Calculated density and volume per atom of elemental crystals

This table contains density and volume per atom of 15 elemental crystals, computed at the optPBE-vdW level with VASP.

```
crystal	density (g/cm³)	volume per atom (Å³)
Sn (diamond)	5.3	37.24
Te (R-3m)	6.3	33.66
Pb (fcc)	10.7	32.21
Ge (diamond)	5.0	24.08
Mg (hcp)	1.8	22.93
Si (diamond)	2.3	20.61
Au (fcc)	17.9	18.26
Ag (fcc)	10.0	17.98
W (bcc)	18.8	16.26
Pt (fcc)	20.4	15.89
Si (P6/mmm)	3.0	15.49
Os (hcp)	21.8	14.47
Ru (hcp)	12.1	13.90
Ni (fcc)	8.9	10.99
C (P6_3/mmc)	3.5	5.75
```

Across the table, the volume per atom shows no clear dependence on the density. The mean atomic mass divided by the volume per atom gives the density. When u and Å³ are used, a factor of 1.6605 yields g/cm³.